### Computed Young's modulus, volume per atom and density of crystals of three elements

The Young's modulus, volume per atom and density of 12 crystals of three elements were calculated with PBE+D4 in VASP and are listed below.

| crystal | structure | Young's modulus (GPa) | volume per atom (Å³) | density (g/cm³) |
|---|---|---|---|---|
| GaAlSb2 | P-4m2 | 76 | 28.9 | 4.90 |
| RbLi2Sb | Heusler | 16 | 24.9 | 3.69 |
| Al3InP4 | P-43m | 108 | 21.4 | 3.10 |
| AlIn3P4 | P-43m | 89 | 24.1 | 4.27 |
| AlInP2 | P-4m2 | 99 | 22.7 | 3.73 |
| GaInSe3 | R3m | 47 | 25.3 | 5.54 |
| Li2MgO2 | P-3m1 | 204 | 8.6 | 2.73 |
| Al2SeS | P-6m2 | 51 | 22.8 | 3.00 |
| InAlSb2 | P-4m2 | 62 | 31.8 | 5.03 |
| GaInP2 | P-4m2 | 102 | 22.7 | 4.51 |
| Ba4TeSe3 | Pm-3m | 52 | 37.6 | 5.04 |
| Al5AuS8 | F-43m | 96 | 18.1 | 3.85 |

Crystals with a larger volume per atom mostly have a lower Young's modulus. GaAlSb2 and Al2SeS go against this. GaAlSb2 has the larger volume per atom (28.9 Å³ against 22.8 Å³), yet its Young's modulus is higher: 76 GPa against 51 GPa.

A further counterexample is InAlSb2 compared with RbLi2Sb. Its volume per atom is larger (31.8 Å³ against 24.9 Å³), and its Young's modulus is nevertheless higher (62 GPa against 16 GPa). The Young's modulus is highest for Li2MgO2 (204 GPa) and lowest for RbLi2Sb (16 GPa).